For 6 crystals that contain vanadium, the table reports formation energy and minimum direct gap as obtained from calculations with PBE+D3(BJ). These calculations were carried out in VASP 6.6.1.

| crystal | structure | formation energy (eV/atom) | minimum direct gap (eV) |
|---|---|---|---|
| VReTeS3 | Pmn2_1 | −0.7211 | 0.743 |
| LuVAs2Cl2 | Pm | −0.8739 | 0.580 |
| VGaHg4O8 | F222 | −1.0897 | 0.858 |
| V2O5 | C2/m | −2.1014 | 1.517 |
| V2MoSiO10 | P-4 | −2.2178 | 1.700 |
| TaVO5 | P2_1/m | −2.5000 | 2.100 |

Across the table, the formation energy is highest for VReTeS3 and lowest for TaVO5. The two values are −0.7211 eV/atom and −2.5000 eV/atom. Where the formation energy is higher, the minimum direct gap is usually smaller. One exception concerns VReTeS3 and LuVAs2Cl2. Of the two, VReTeS3 has the higher formation energy, at −0.7211 eV/atom compared with −0.8739 eV/atom. Its minimum direct gap of 0.743 eV is nevertheless larger than the 0.580 eV found for LuVAs2Cl2.

The calculations do not establish that all of these crystals can be made. Several exist only as theoretical structures.